Calculated mean nearest-neighbour distance, formation energy and density of crystals of space group Pmmm

In the table, 11 crystals of space group Pmmm are listed together with their mean nearest-neighbour distance, formation energy and density, obtained from PBE calculations performed in the unnamed code. Unlike the other columns, the mean atomic mass is obtained directly from the composition.

| crystal | mean nearest-neighbour distance (Å) | formation energy (eV/atom) | mean atomic mass (u) | density (g/cm³) |
|---|---|---|---|---|
| ZrHf2SiO8 | 1.99 | −3.03 | 50.4 | 7.08 |
| SrCaHfSnO6 | 2.22 | −2.68 | 52.1 | 6.24 |
| Sn2Pb2N3F3 | 2.28 | −0.51 | 75.1 | 8.16 |
| Zn2NiPt | 2.60 | −0.40 | 96.1 | 11.90 |
| Ti3TaSi4 | 2.60 | −0.46 | 54.6 | 6.05 |
| SiSn3Se8 | 2.63 | −0.09 | 84.7 | 5.17 |
| Zr2TiNbSi4 | 2.64 | −0.48 | 54.4 | 5.42 |
| ZnAlCuSb2 | 2.71 | 0.21 | 79.9 | 6.06 |
| BaMgGa4 | 2.76 | −0.24 | 73.4 | 4.84 |
| BaCaGa4 | 2.82 | −0.47 | 76.0 | 4.73 |
| BaSrGa4 | 2.87 | −0.49 | 84.0 | 4.99 |

The densities range from 4.73 g/cm³ for BaCaGa4 to 11.90 g/cm³ for Zn2NiPt. The densities roughly run against the mean nearest-neighbour distances, with the lower densities found mostly among the crystals of larger mean nearest-neighbour distance. This does not hold for Zn2NiPt compared with SrCaHfSnO6. With a larger mean nearest-neighbour distance, 2.60 Å versus 2.22 Å, Zn2NiPt nonetheless has a higher density, 11.90 g/cm³ versus 6.24 g/cm³. Separating the 3 crystals that contain barium from the others gives mean densities of 4.85 g/cm³ and 7.01 g/cm³, respectively. For Zn2NiPt and SiSn3Se8, the mean nearest-neighbour distances agree closely (2.60 Å and 2.63 Å), while the density is 11.90 g/cm³ for the first and 5.17 g/cm³ for the second. No steady trend of the density is observed on going down the group in BaMgGa4 4.84 g/cm³, BaCaGa4 4.73 g/cm³, BaSrGa4 4.99 g/cm³.